Density and volume per atom of crystals that contain caesium

The density and volume per atom shown here for 16 crystals that contain caesium were not measured but calculated, with PET-OMat-S as implemented in UPET. The mean atomic mass given in the table was not a result of the calculations but followed directly from the chemical formula.

\begin{tabular}{lrrrr}
\hline
crystal & structure & density (g/cm³) & mean atomic mass (u) & volume per atom (Å³) \\
\hline
Cs3CuF5 & P4/mbm & 4.34 & 61.92 & 23.7 \\
Cs2GaAgBr6 & Fm-3m & 4.62 & 92.28 & 33.1 \\
Cs2MnCuI6 & P-3m1 & 4.74 & 114.57 & 40.1 \\
Cs2CaZnBr6 & Fm-3m & 4.10 & 85.07 & 34.5 \\
Cs2NaInCl6 & Fm-3m & 3.29 & 61.63 & 31.1 \\
CsBiF6 & R-3 & 4.49 & 56.98 & 21.1 \\
CsLi2CuS2 & P-6m2 & 3.29 & 45.74 & 23.1 \\
CsSnBr2Cl & P4/mmm & 3.78 & 89.38 & 39.3 \\
CsTlI3 & Fm-3m & 4.82 & 143.60 & 49.5 \\
Cs2NaBiCl6 & Fm-3m & 3.49 & 71.05 & 33.8 \\
CsGaRe2O6 & P4/mmm & 8.10 & 67.10 & 13.8 \\
Cs2RbBiF6 & Fm-3m & 4.52 & 67.43 & 24.8 \\
Cs2TlFeF6 & Fm-3m & 5.16 & 64.00 & 20.6 \\
Cs2PdPt2Se4 & Fmmm & 6.36 & 119.81 & 31.3 \\
Cs2PtBr6 & Fm-3m & 4.62 & 104.48 & 37.5 \\
Cs2InBiBr6 & Fm-3m & 4.11 & 106.90 & 43.2 \\
\hline
\end{tabular}

The largest volume per atom in the table was found for CsTlI3 (49.5 Å³), the smallest for CsGaRe2O6 (13.8 Å³). The mean atomic mass and the volume per atom tended to rise together: where the mean atomic mass was higher, the volume per atom was usually larger as well. This did not hold for Cs2PdPt2Se4 and CsSnBr2Cl. The mean atomic mass of Cs2PdPt2Se4, 119.81 u, exceeded that of CsSnBr2Cl, 89.38 u, but the volume per atom of Cs2PdPt2Se4 was smaller, at 31.3 Å³ against 39.3 Å³. Separating the 4 crystals that contain fluorine from the others gave a mean volume per atom of 22.6 Å³ for the former and 34.2 Å³ for the latter.